# Computed density and volume per atom for crystals of space group I4/mmm

The following table holds density and volume per atom of 12 crystals of space group I4/mmm, as computed with optB86b-vdW in VASP. Mean atomic mass needs no calculation. The formula fixes it.

```
crystal     density (g/cm³)  mean atomic mass (u)  volume per atom (Å³)
FeN                   7.029                    35                 8.251
Sc3Al2N5              4.175                    26                10.296
Hf2Ti3C2N3            8.759                    57                10.742
Li2CN2                1.529                    11                11.706
Zr2HfN3               9.418                    67                11.841
AlFe2Mo               7.870                    59                12.375
Zr3C2N                6.826                    52                12.637
AgPt3                18.348                   173                15.682
HfAl3                 6.330                    65                17.015
BaRh2As2              7.756                    99                21.109
Si                    2.177                    28                21.418
Ge                    4.756                    73                25.361
```

AgPt3 has the highest density in the table, at 18.348 g/cm³, and Li2CN2 the lowest, at 1.529 g/cm³. We see a general tendency for a higher mean atomic mass to go with a higher density.

Not every pair follows the pattern. For Ge and Hf2Ti3C2N3, the mean atomic masses are 73 u and 57 u, so Ge has the higher mean atomic mass, yet the densities are 4.756 g/cm³ and 8.759 g/cm³, and the density of Ge is the lower one. Although the atoms of Ge are heavier than those of Hf2Ti3C2N3, Ge has the lower density. The reason is the volume per atom: 25.361 Å³ for Ge against 10.742 Å³ for Hf2Ti3C2N3. Density is the mean atomic mass divided by that volume.